Here we look at 18 indium-doped crystals. For each one, the maximum gap near the Fermi level, change in volume per atom and distance to the site's neighbours were computed with GFN1-xTB, using tblite 0.8.0, and the results are collected in the table.

```
crystal  crystal structure                                                               defect  max. gap near the Fermi level (eV)  change in volume (%)  mean distance to neighbours (Å)
WMoS4                P-6m2   In-doped, −3% biaxial strain in the (0001) plane, cell of 24 atoms                                 0.9                -1.194                           2.4874
Si                I4_1/amd    In-doped, +1% biaxial strain in the (001) plane, cell of 54 atoms                                 0.2                 0.471                           2.6604
SiGe2C3                 Cm                                           In-doped, cell of 36 atoms                                 0.5                 0.564                           2.3021
Si4SnC5              I-4m2                                           In-doped, cell of 50 atoms                                 1.8                 0.571                           2.1981
Si3SnC4                R3m                                           In-doped, cell of 32 atoms                                 1.4                 0.664                           2.1681
SiGe                    Cm                                           In-doped, cell of 30 atoms                                 0.3                 0.686                           2.6822
GeC                    R3m                                           In-doped, cell of 30 atoms                                 2.9                 0.933                           2.2099
SiC                 P6_3mc   In-doped, +1% biaxial strain in the (0001) plane, cell of 32 atoms                                 2.0                 1.362                           2.1884
Si5SnC6               P3m1                                           In-doped, cell of 36 atoms                                 2.1                 1.480                           2.2234
SiGe3C4              P-43m                                           In-doped, cell of 32 atoms                                 2.8                 1.801                           2.2117
GeSiC2                 R3m                                           In-doped, cell of 28 atoms                                 0.8                 1.883                           2.2463
Si7SnC8              F-43m                                           In-doped, cell of 32 atoms                                 1.8                 1.962                           2.2306
SiC3                  P3m1                                           In-doped, cell of 36 atoms                                 1.2                 2.188                           2.0981
TiO2              P4_2/mnm  In-doped, +1.2% biaxial strain in the (001) plane, cell of 24 atoms                                 1.6                 2.619                           2.1520
BAs            zinc blende                                           In-doped, cell of 54 atoms                                 1.0                 3.234                           2.4013
Si2GeN4                 Pm                                           In-doped, cell of 28 atoms                                 3.1                 3.240                           2.1000
BP             zinc blende                                           In-doped, cell of 54 atoms                                 1.6                 3.968                           2.3825
BN             zinc blende                                           In-doped, cell of 54 atoms                                 8.0                 5.452                           1.9070
```

A crystal with a larger maximum gap near the Fermi level will, more often than not, have a smaller distance to the site's neighbours. In-doped Si5SnC6 and In-doped SiC3 run against this tendency. In-doped Si5SnC6 has the larger maximum gap near the Fermi level of the two (2.1 eV and 1.2 eV), while its distance to the site's neighbours is larger (2.2234 Å and 2.0981 Å). The same kind of deviation appears for In-doped SiGe3C4 and In-doped TiO2. Although In-doped SiGe3C4 has the larger maximum gap near the Fermi level of the two (2.8 eV versus 1.6 eV), its distance to the site's neighbours is larger: 2.2117 Å for In-doped SiGe3C4 and 2.1520 Å for In-doped TiO2. For maximum gap near the Fermi level, the table runs from 0.2 eV for In-doped Si up to 8.0 eV for In-doped BN.